### Computed values of net spin moment per atom and mean nearest-neighbour distance for crystals that contain platinum

I used SIESTA 5.4.2 with PBEsol to calculate the net spin moment per atom and mean nearest-neighbour distance for 11 crystals that contain platinum. The table gives the values I obtained.

| crystal | net moment per atom (μB) | mean nearest-neighbour distance (Å) |
|---|---|---|
| MnFePt2 (I-4m2) | 1.8 | 2.644 |
| Co2NiPt (I4/mmm) | 1.1 | 2.533 |
| Co2PdPt (C2/m) | 1.1 | 2.607 |
| Fe5Pt3 (Im-3m) | 2.0 | 2.583 |
| LaTiPt2 (Heusler) | 0.3 | 2.940 |
| Mn3Ni2Pt (Pmma) | 2.2 | 2.506 |
| CoPt (P4/mmm) | 1.1 | 2.625 |
| CoCu2Pt (Pmmm) | 0.5 | 2.512 |
| Mn5Co4Pt (P4/mmm) | 2.1 | 2.469 |
| Mn2FeNi4Pt (Pmm2) | 1.3 | 2.491 |
| V2NiPt3Si2 (Pm) | 0.1 | 2.392 |

Comparing the net spin moment per atom with the mean nearest-neighbour distance, I did not see a consistent pattern in these crystals.